The density of states near the Fermi level, defect formation energy, outward shift of the neighbours and maximum shift of a host atom given here for 9 point defects in crystals that contain tungsten are results of PBEsol calculations run in VASP.

\begin{tabular}{lrrrrrr}
\hline
crystal & crystal structure & defect & DOS within 0.4 eV of the Fermi level (states/eV per atom) & defect formation energy (eV) & mean outward shift of neighbours (Å) & max. shift of a host atom (Å) \\
\hline
Ir3W & P6\_3/mmc & W vacancy, cell of 23 atoms & 0.56 & 1.6 & 0.00 & 0.035 \\
ReW2O9 & Cmmm & O vacancy (site 4 of 4), cell of 23 atoms & 0.38 & 4.4 & 0.09 & 0.203 \\
IrWO4 & Cmmm & O vacancy (next to 2 Ir and 1 W), cell of 23 atoms & 0.35 & 4.0 & -0.37 & 0.588 \\
TaW2CN2 & P3m1 & N vacancy (next to 3 Ta and 3 W), cell of 23 atoms & 0.30 & 2.9 & -0.01 & 0.058 \\
WMoSi2Ge2 & P4mm & Si vacancy (next to 5 Ge, 4 Mo and 1 W), cell of 23 atoms & 0.37 & 2.4 & -0.03 & 0.195 \\
WSi2 & I4/mmm & Si-on-W antisite, −3.6\% biaxial strain in the (001) plane, cell of 27 atoms & 0.24 & 5.2 & 0.02 & 0.022 \\
TaWN2 & P-6m2 & W-on-Ta antisite, −1.2\% biaxial strain in the (0001) plane, cell of 36 atoms & 0.40 & 1.9 & 0.00 & 0.012 \\
W2Si3Ge & Pm & Si-on-W antisite (next to 2 Ge and 8 Si), cell of 24 atoms & 0.30 & 4.4 & 0.02 & 0.187 \\
TaWMoP3 & P3m1 & Ta-on-W antisite, cell of 24 atoms & 0.40 & -1.0 & 0.02 & 0.022 \\
\hline
\end{tabular}

In general, the defect formation energy is lower where the density of states near the Fermi level is higher. The tendency does not hold for the O vacancy in ReW2O9 and the N vacancy in TaW2CN2. Although the O vacancy in ReW2O9 has a higher density of states near the Fermi level, 0.38 states/eV per atom against 0.30 states/eV per atom, its defect formation energy of 4.4 eV is higher than the 2.9 eV of the N vacancy in TaW2CN2. Of all entries, the W vacancy in Ir3W has the highest density of states near the Fermi level (0.56 states/eV per atom) and the Si-on-W antisite in WSi2 the lowest density of states near the Fermi level (0.24 states/eV per atom). Only neutral defects are included. Atoms added or removed are exchanged with the pure elements.